Crystals of space group Fm-3m that contain molybdenum: density and lattice parameter a

The table lists the density and lattice parameter a of 12 crystals of space group Fm-3m that contain molybdenum. All values were calculated with SevenNet-0 in SevenNet 0.13.0.

```
crystal    density (g/cm³)  a (Å)
Fe3Mo                 8.89  5.817
Sr2CaMoO6             4.65  8.350
W3Mo                 16.64  6.369
WMo3                 12.22  6.353
V3Mo                  7.37  6.076
FeMo3                 9.50  6.217
Ba2CaMoO6             5.48  8.502
Ba2CoMoO6             6.30  8.213
Ba2NiMoO6             6.39  8.175
Ba2ZnMoO6             6.34  8.230
Ba2FeMoO6             6.17  8.253
CaMoPb2O6             7.25  8.398
```

At 8.502 Å, the lattice parameter a of Ba2CaMoO6 is the largest in the set. The lattice parameter a of Fe3Mo is the smallest, at 5.817 Å. In general, a higher density goes with a smaller lattice parameter a, with some exceptions. W3Mo and Fe3Mo go against this tendency. The density of W3Mo is higher (16.64 g/cm³ against 8.89 g/cm³), yet its lattice parameter a is larger (6.369 Å against 5.817 Å). CaMoPb2O6 and Ba2CoMoO6 are also an exception. CaMoPb2O6 has the higher density (7.25 g/cm³ against 6.30 g/cm³), yet its lattice parameter a is larger (8.398 Å against 8.213 Å). The density of V3Mo (7.37 g/cm³) is close to that of CaMoPb2O6 (7.25 g/cm³). The lattice parameter a, however, is 6.076 Å for V3Mo and 8.398 Å for CaMoPb2O6. For the 7 crystals that contain oxygen, the mean lattice parameter a is 8.303 Å, against 6.166 Å for the rest.